Here are calculated values for 9 crystals that contain gold, covering mean nearest-neighbour distance and density, obtained with PET-OMat-S+D3(BJ) using UPET 0.3.1. The mean atomic mass column comes straight from the chemical formula rather than from the calculations.

| crystal | structure | mean atomic mass (u) | mean nearest-neighbour distance (Å) | density (g/cm³) |
|---|---|---|---|---|
| ScAuSn | half-Heusler | 120.21 | 2.784 | 9.0 |
| RbAuCl3 | C2/m | 77.76 | 2.522 | 4.4 |
| MgAu2F12 | P-4m2 | 43.08 | 1.965 | 4.6 |
| ScAuGe | half-Heusler | 104.85 | 2.689 | 8.7 |
| AgAuF4 | I4/mcm | 63.47 | 2.063 | 7.0 |
| ScAuSi | half-Heusler | 90.00 | 2.651 | 7.8 |
| CdAu2SnS4 | I-42m | 94.16 | 2.474 | 6.5 |
| CsAuBr2Cl | Cm | 105.03 | 2.697 | 5.3 |
| InAu4Bi | R3 | 185.28 | 2.871 | 15.1 |

As a rough rule in this table, the mean nearest-neighbour distance is larger for crystals whose mean atomic mass is higher, although not every pair follows it. One pair that goes against the trend is CdAu2SnS4 and RbAuCl3. The mean atomic mass is 94.16 u for CdAu2SnS4 and 77.76 u for RbAuCl3, while the mean nearest-neighbour distance is 2.474 Å and 2.522 Å, so the mean nearest-neighbour distance of CdAu2SnS4 is smaller despite its higher mean atomic mass. Looking at the mean nearest-neighbour distance, the extremes are InAu4Bi at 2.871 Å and MgAu2F12 at 1.965 Å.